Computed formation energy, volume per atom and density for a set of crystals that contain tantalum

This section reports the formation energy, volume per atom and density of 17 crystals that contain tantalum. The values were calculated with CP2K, using PBE. Mean atomic masses were derived from the formulas and are not outputs of the calculations.

| crystal | formation energy (eV/atom) | mean atomic mass (u) | volume per atom (Å³) | density (g/cm³) |
|---|---|---|---|---|
| TaAgW3 (Cm) | 0.316 | 168.07 | 16.65 | 16.76 |
| TaMo (Cmmm) | -0.110 | 138.45 | 16.83 | 13.66 |
| Hf5Ta (P-62m) | 0.089 | 178.90 | 21.87 | 13.58 |
| TaN (zinc blende) | -0.769 | 97.48 | 13.29 | 12.18 |
| TaNbCN (P-6) | -0.764 | 74.97 | 11.92 | 10.45 |
| Ta2Nb4C3 (C2/m) | -0.577 | 85.51 | 14.15 | 10.04 |
| Ta3Si5 (Pmmm) | -0.217 | 85.41 | 15.46 | 9.17 |
| TaVN2 (P3m1) | -0.931 | 64.98 | 11.90 | 9.06 |
| Ti2TaVMo2 (Imm2) | 0.111 | 86.59 | 16.57 | 8.68 |
| Lu2TaNbO8 (P2) | -3.203 | 62.65 | 12.15 | 8.56 |
| BaSrTa2O6 (Fm-3m) | -2.931 | 68.28 | 13.60 | 8.34 |
| TaNiSi2Ge2 (F222) | 0.051 | 73.51 | 14.97 | 8.15 |
| YTaO4 (C2/c) | -3.320 | 55.64 | 12.44 | 7.43 |
| Ta2MnSnO8 (C2/m) | -2.227 | 55.29 | 15.20 | 6.04 |
| Ti4TaAl9Mo2 (Pmmm) | -0.318 | 50.45 | 15.87 | 5.28 |
| TaNbSe5 (Pmn2_1) | -0.475 | 95.53 | 36.53 | 4.34 |
| TaVO5 (I4mm) | -2.418 | 44.56 | 17.14 | 4.32 |

The densities range from 4.32 g/cm³ for TaVO5 to 16.76 g/cm³ for TaAgW3. In general, the mean atomic mass is higher where the density is higher. Compare TaVN2 and TaNbSe5: the density is higher for TaVN2 (9.06 g/cm³ against 4.34 g/cm³), whereas the mean atomic mass of TaVN2 is lower (64.98 u against 95.53 u). This does not follow the tendency. The volume per atom is 36.53 Å³ for TaNbSe5 and 11.90 Å³ for TaVN2. This difference accounts for the lower density of TaNbSe5, even though its atoms are heavier. For the subset of 5 crystals that contain oxygen, the average density amounts to 6.94 g/cm³, whereas the other crystals average 10.11 g/cm³.